Calculated band gaps of crystals of space group R-3

The table gives the band gaps calculated for 6 crystals of space group R-3. The calculations were performed with the unnamed code at the HSE06 level. The crystal structures had been relaxed beforehand with PBEsol. The mean atomic mass is included for reference and is derived from the chemical formula rather than from the calculations.

| crystal | mean atomic mass (u) | band gap (eV) |
|---|---|---|
| MgSiO3 | 20.08 | 8.0 |
| Sc2O3 | 27.58 | 6.0 |
| MgGeO3 | 28.99 | 5.8 |
| MgSnO3 | 38.20 | 4.4 |
| TiNiO3 | 30.91 | 3.7 |
| La2MnCdO6 | 54.12 | 3.5 |

The largest band gap in the table is found for MgSiO3 (8.0 eV), and the smallest for La2MnCdO6 (3.5 eV). A tendency for the band gap to be smaller in crystals whose mean atomic mass is higher can be seen in the table. Contrary to this tendency, MgSnO3 has a higher mean atomic mass than TiNiO3 (38.20 u against 30.91 u), while its band gap is larger (4.4 eV against 3.7 eV).